# Results for crystals of three elements: minimum optical phonon frequency, formation energy and maximum zone-centre phonon frequency without LO shift

The following table gives calculated values for 13 crystals of three elements: the minimum optical phonon frequency, formation energy and maximum zone-centre phonon frequency without LO shift, obtained with MACE-MPA-0 in MACE.

```
crystal          min. optical phonon at Γ (cm⁻¹)  formation energy (eV/atom)  max. phonon at Γ, no LO shift (cm⁻¹)
LaMgSi (I4_1md)                               68                      -0.452                                   344
HfTaO4 (I4_1/a)                              -78                      -3.138                                   662
TaAl3Ru2 (P4mm)                              100                      -0.574                                   381
ZnCu3O4 (Imm2)                                78                      -0.775                                   460
In4Co3Au (P3m1)                               22                       0.258                                   201
HfWC (Pnma)                                   48                      -0.403                                   554
RuPC (Pmm2)                                 -120                       0.400                                   517
HfCu2Se3 (C2/m)                               43                      -0.743                                   213
Cd2AsBr (R-3m)                               -44                      -0.357                                   127
Ta3Nb4C7 (C2/m)                               90                      -0.589                                   640
Hf5GeN8 (F-43m)                               41                      -1.405                                   780
TiGeO3 (Amm2)                               -204                      -2.305                                   621
V2FeW (Heusler)                              200                      -0.061                                   234
```

In this table, the maximum zone-centre phonon frequency without LO shift and the minimum optical phonon frequency show no clear relation to each other. The highest minimum optical phonon frequency belongs to V2FeW, at 200 cm⁻¹. The lowest minimum optical phonon frequency belongs to TiGeO3, at -204 cm⁻¹. Imaginary phonon frequencies appear in the table as negative values. Their presence means that the structure, in the form given, is not stable.